### Elemental crystals, calculated volume per atom, electron mean free path at 300 K and electron–phonon coupling constant

Calculated volume per atom, electron mean free path at 300 K and electron–phonon coupling constant of 14 elemental crystals (PBEsol, the unnamed code).

```
crystal  structure  volume per atom (Å³)  electron mean free path at 300 K (nm)  electron–phonon coupling λ
In             hcp                25.678                                   6.89                        1.16
Ta             bcc                17.643                                   3.70                        0.94
Ta           Pm-3n                18.108                                   2.28                        0.64
Ir             hcp                14.111                                   5.58                        0.54
Y              fcc                30.823                                   3.33                        0.53
Rh             hcp                13.553                                   5.42                        0.47
In            Cmce                28.290                                  12.85                        0.41
Pt          I4/mmm                15.204                                  10.24                        0.38
Li             fcc                20.177                                  10.49                        0.38
Ba             bcc                58.176                                   9.41                        0.27
Au            R-3m                17.026                                  30.91                        0.20
Na             fcc                36.330                                  41.14                        0.17
Rb             fcc                86.691                                  22.09                        0.14
Ag             fcc                16.656                                  52.48                        0.12
```

In most cases a crystal with a larger electron–phonon coupling constant has a shorter electron mean free path at 300 K. Compared with Y, In (hcp) has the larger electron–phonon coupling constant (1.16 against 0.53), yet its electron mean free path at 300 K of 6.89 nm is longer than the 3.33 nm of Y. The electron–phonon coupling constant ranges from 0.12 for Ag to 1.16 for In (hcp).